Maximum gap near the Fermi level, distance to the site's neighbours and change in volume per atom for point defects in crystals that contain cadmium

The table below lists the maximum gap near the Fermi level, distance to the site's neighbours and change in volume per atom of 8 point defects in crystals that contain cadmium, calculated with AM05 in SIESTA 5.4.2.

| crystal | crystal structure | defect | max. gap near the Fermi level (eV) | mean distance to neighbours (Å) | change in volume (%) |
|---|---|---|---|---|---|
| CdAs2 | I4_122 | 6.25% Bi | 0.27 | 2.8377 | 1.77 |
| ZnCd2Te3 | P3m1 | In-doped, cell of 24 atoms | 0.41 | 2.9560 | 3.27 |
| Li2ZnCdP2 | R3m | Pd-doped, +2% biaxial strain in the (0001) plane, cell of 24 atoms | 0.49 | 2.4951 | −0.63 |
| ZnCd5Se6 | R3 | Al-doped, cell of 24 atoms | 0.63 | 2.4715 | 0.04 |
| MgZn2CdO4 | Pmm2 | Ga-doped, −3% biaxial strain in the (100) plane, cell of 32 atoms | 0.93 | 1.8859 | −0.63 |
| CdS | zinc blende | Se-doped, cell of 32 atoms | 1.22 | 2.6341 | 0.83 |
| CsCdF3 | R-3m | Ba-doped, +3% biaxial strain in the (111) plane, cell of 40 atoms | 3.15 | 3.0024 | 0.32 |
| Sr3CdF8 | Pm-3m | Ca-doped, cell of 48 atoms | 5.21 | 2.4197 | 0.20 |

Crystals with a larger distance to the site's neighbours mostly have a larger change in volume per atom as well. For Pd-doped Li2ZnCdP2 and Ca-doped Sr3CdF8, the tendency is reversed. Although Pd-doped Li2ZnCdP2 has the larger distance to the site's neighbours (2.4951 Å against 2.4197 Å), its change in volume per atom of −0.63 % is smaller than that of Ca-doped Sr3CdF8, 0.20 %. A further exception is found for Ba-doped CsCdF3 and CdAs2 with 6.25% Bi: Ba-doped CsCdF3 has the larger distance to the site's neighbours (3.0024 Å against 2.8377 Å), yet its change in volume per atom is smaller, at 0.32 % compared with 1.77 % for CdAs2 with 6.25% Bi.